## Maximum atomic spin moment and density of states near the Fermi level across films that contain iron

I ran r2SCAN+rVV10 calculations in VASP 6.6.1 for 19 films that contain iron. The table gives their maximum atomic spin moment and density of states near the Fermi level. The structures were not relaxed with the method used here. That step was done with PBEsol.

| crystal | crystal structure | film | max. spin moment of an atom (μB) | DOS within 0.2 eV of the Fermi level (states/eV per atom) |
|---|---|---|---|---|
| MnFeNi(110) | I4mm | 6.9 Å | 3.93 | 0.74 |
| Fe2PdPt(100) | I4/mmm | 5.7 Å | 3.34 | 0.78 |
| CrFeRh2(110) | Pmmm | 4.2 Å | 3.29 | 1.07 |
| FePd(10-10) | NiAs type | 9.3 Å | 3.19 | 0.72 |
| FeNi(11-20) | WC type | 6.2 Å | 3.17 | 0.66 |
| MnAlFe2(110) | Heusler | 7.9 Å | 3.10 | 0.80 |
| Fe4Co(001) | I4/mmm | 21.1 Å | 3.10 | 0.58 |
| MnFe2Co2(001) | Immm | 6.1 Å | 3.05 | 0.97 |
| FeRu(001) | Fd-3m | 3.7 Å | 2.95 | 1.18 |
| Fe3Ni2(001) | – | 13 Å, Ni at the surface | 2.88 | 0.75 |
| Fe2B(101) | I4/mcm | 4.8 Å | 2.82 | 0.44 |
| AlFe3(111) | Cu3Au type | 6.2 Å | 2.71 | 0.65 |
| Fe3Ge(111) | Cu3Au type | 8.3 Å | 2.70 | 0.69 |
| LiFe6Ge4(0001) | R-3m | 19.1 Å | 2.53 | 0.46 |
| Fe3Te4Se2(010) | – | 9 Å, Se at the surface | 2.46 | 0.56 |
| FeSb2(010) | Pnnm | 6.4 Å | 2.21 | 0.56 |
| Fe3RuSi4(001) | – | 9 Å, Ru at the surface | 1.62 | 0.62 |
| FePdSi4(11-20) | R-3m | 3.8 Å | 1.62 | 0.43 |
| FeB4(010) | Pnnm | 7.9 Å | 1.13 | 0.30 |

Crystals with a higher density of states near the Fermi level mostly have a larger maximum atomic spin moment as well. It is a tendency, not a strict rule. Against this, FeRu(001) has a higher density of states near the Fermi level than MnFeNi(110) (1.18 states/eV per atom against 0.74 states/eV per atom). Its maximum atomic spin moment, 2.95 μB, is smaller than that of MnFeNi(110), 3.93 μB. For density of states near the Fermi level, FeRu(001) is at the top with 1.18 states/eV per atom. FeB4(010) is at the bottom with 0.30 states/eV per atom.